**Calculated maximum gap near the Fermi level and maximum atomic spin moment of point defects in crystals that contain oxygen**

The table below listed the maximum gap near the Fermi level and maximum atomic spin moment of 6 point defects in crystals that contain oxygen, all calculated with PBE in Quantum ESPRESSO 7.5.

```
crystal  crystal structure                                                             defect  max. gap near the Fermi level (eV)  max. spin moment of an atom (μB)
Zr3HfO8              I-42m                                  Cu interstitial, cell of 25 atoms                                2.30                              0.07
HfSiO4               I-4m2  Al-doped, +1% biaxial strain in the (001) plane, cell of 24 atoms                                4.64                              0.11
Si2N2O              Cmc2_1                                                             25% Bi                                2.93                              0.21
BaTiO3                 R3m                                                            4.76% N                                1.08                              0.54
Sn3PbO8               Cmmm                         Sn vacancy (site 2 of 2), cell of 23 atoms                                0.20                              0.65
Fe3PO7                 R3m                          O vacancy (3-fold site), cell of 32 atoms                                0.21                              3.63
```

On the whole, the maximum gap near the Fermi level was smaller where the maximum atomic spin moment was larger. One exception was Al-doped HfSiO4. Its maximum atomic spin moment of 0.11 μB was larger than the 0.07 μB of the Cu interstitial in Zr3HfO8, but its maximum gap near the Fermi level of 4.64 eV was larger than the 2.30 eV of the Cu interstitial in Zr3HfO8. In this set, the maximum gap near the Fermi level ranged from 0.20 eV for the Sn vacancy in Sn3PbO8 to 4.64 eV for Al-doped HfSiO4.